## Results for crystals of the Cu3Au type: lattice parameter a and density

The lattice parameter a and density of 6 crystals of the Cu3Au type were computed with PBEsol. GPAW was used for all runs, and the table shows the results.

| crystal | a (Å) | density (g/cm³) |
|---|---|---|
| Nb3Pb | 4.20 | 10.86 |
| Nb3Sn | 4.17 | 9.10 |
| Cd3Mo | 4.16 | 9.97 |
| Nb3Ge | 4.05 | 8.77 |
| Nb3Si | 4.02 | 7.82 |
| Ti3Al | 4.01 | 4.41 |

The density and the lattice parameter a tend to rise together. A higher density usually comes with a larger lattice parameter a. Compare Cd3Mo with Nb3Sn. The density is 9.97 g/cm³ for Cd3Mo and 9.10 g/cm³ for Nb3Sn. The lattice parameter a is 4.16 Å for Cd3Mo and 4.17 Å for Nb3Sn, so it is smaller for the crystal with the higher density.